Table of band gaps for crystals that contain thallium

We calculated the band gaps of 7 crystals that contain thallium. The method was LDA. The program was GPAW. The results are collected in the table below. Before these calculations, the structures were relaxed. The method used for that step was r2SCAN+rVV10. The average atomic mass is given for reference. It follows from the formula of each crystal.

```
crystal,structure,band gap (eV),mean atomic mass (u)
TlGeTe3,P-31m,0.00,132.0
TlI,CsCl type,1.49,165.6
TlF,Pbcm,2.60,111.7
TlI,zinc blende,2.49,165.6
TlI,rock salt,1.91,165.6
TlCl,Cmcm,2.01,119.9
NbTl3P2Cl2,Fmm2,0.81,104.9
```

The band gap is largest for TlF. Its value is 2.60 eV. The band gap is smallest for TlGeTe3. Its value is 0.00 eV. The band gap and the mean atomic mass do not follow each other in any clear way. Knowing one does not tell you the other in this table.